**Data set: band gap and formation energy of crystals that contain scandium**

Each row of the table corresponds to one of 8 crystals that contain scandium and gives its band gap and formation energy. The values were calculated with PBEsol using VASP 6.6.1.

| crystal | structure | band gap (eV) | formation energy (eV/atom) |
|---|---|---|---|
| Sc2ZrAs2S2 | Pmmm | 0.0 | -1.37 |
| NaScCdHg | P4mm | 0.0 | -0.24 |
| ScZnAu6 | Cm | 0.0 | -0.33 |
| KScSn2O6 | Pmm2 | 1.6 | -2.08 |
| ScInN2 | Fd-3m | 1.6 | -0.94 |
| ScAlN2 | P-6m2 | 1.7 | -1.53 |
| YScAl4N6 | Cm | 2.5 | -1.55 |
| LuYSc2Ta4O16 | C2 | 3.7 | -3.28 |

In general, the formation energy runs against the band gap: where the band gap is larger, the formation energy is usually lower. Set against KScSn2O6, ScAlN2 breaks the pattern: with 1.7 eV its band gap is larger than the 1.6 eV of KScSn2O6, but with -1.53 eV/atom its formation energy is higher than the -2.08 eV/atom of KScSn2O6. Among the crystals listed, the highest formation energy belongs to NaScCdHg (-0.24 eV/atom) and the lowest formation energy to LuYSc2Ta4O16 (-3.28 eV/atom).

The band gaps in this data set were calculated with PBEsol, which usually gives values smaller than those measured.